For 11 crystals that contain phosphorus, the minimum direct gaps were calculated with PBE0@PBE using GPAW 26.7.0, and the results are given below. The geometries are those obtained from an earlier relaxation with r2SCAN. Unlike the other columns, the mean atomic mass is determined by the composition alone and does not come from the calculations.

| crystal | structure | mean atomic mass (u) | minimum direct gap (eV) |
|---|---|---|---|
| AlPO4 | P3_121 | 20 | 8.6 |
| BPS4 | I-4 | 28 | 4.2 |
| B4PN3 | Cm | 15 | 3.7 |
| GaAlP2 | Cm | 40 | 3.1 |
| AlGaInP3 | Cm | 51 | 3.1 |
| Al6AsP5 | C222 | 33 | 2.8 |
| Mg3P2 | Pn-3m | 27 | 2.5 |
| K4HgP2 | R-3m | 60 | 2.3 |
| Ga3As2P | I-4m2 | 65 | 2.3 |
| GaInP2 | R3m | 62 | 2.1 |
| GaIn2AsP2 | Imm2 | 73 | 1.8 |

A tendency is seen for the mean atomic mass to be lower where the minimum direct gap is larger. One deviation is found for GaAlP2 and Mg3P2. The minimum direct gap is 3.1 eV for GaAlP2 and 2.5 eV for Mg3P2, while the mean atomic mass is 40 u and 27 u, so the mean atomic mass of GaAlP2 is higher despite its larger minimum direct gap. At the upper end of the range of minimum direct gap lies AlPO4 with 8.6 eV. At the lower end lies GaIn2AsP2 with 1.8 eV.